Computed transverse speed of sound and mean nearest-neighbour distance for a set of crystals of space group Pm

Using MACE, we computed the transverse speed of sound and mean nearest-neighbour distance of 10 crystals of space group Pm at the MACE-MPA-0 level. The results are listed in the table.

| crystal | transverse speed of sound (km/s) | mean nearest-neighbour distance (Å) |
|---|---|---|
| Bi2Sb2Te3Se3 | 1.02 | 2.7811 |
| Fe3Pt5 | 2.09 | 2.6396 |
| Fe4CoNi4Pt | 2.81 | 2.5175 |
| NiPtSiGe | 2.43 | 2.3774 |
| TiNi2PdGe4 | 2.06 | 2.4497 |
| TiNi3Si3Ge | 2.87 | 2.3703 |
| Li10PNCl4 | 3.32 | 2.2729 |
| CoRu3Si2Ge2 | 3.41 | 2.4315 |
| CuAg2Sn | 1.41 | 2.8404 |
| Pt4SiGe3 | 1.92 | 2.4849 |

Of all entries, the mean nearest-neighbour distance is largest for CuAg2Sn, at 2.8404 Å, and smallest for Li10PNCl4, at 2.2729 Å. For the majority of entries, a crystal whose transverse speed of sound is higher than that of another has a smaller mean nearest-neighbour distance. This trend is not without exceptions. Fe3Pt5 has a higher transverse speed of sound than Pt4SiGe3 (2.09 km/s against 1.92 km/s), yet its mean nearest-neighbour distance is larger (2.6396 Å against 2.4849 Å). Not every crystal treated here is necessarily one that can be made, since calculations of this kind do not show this, and some exist only on paper.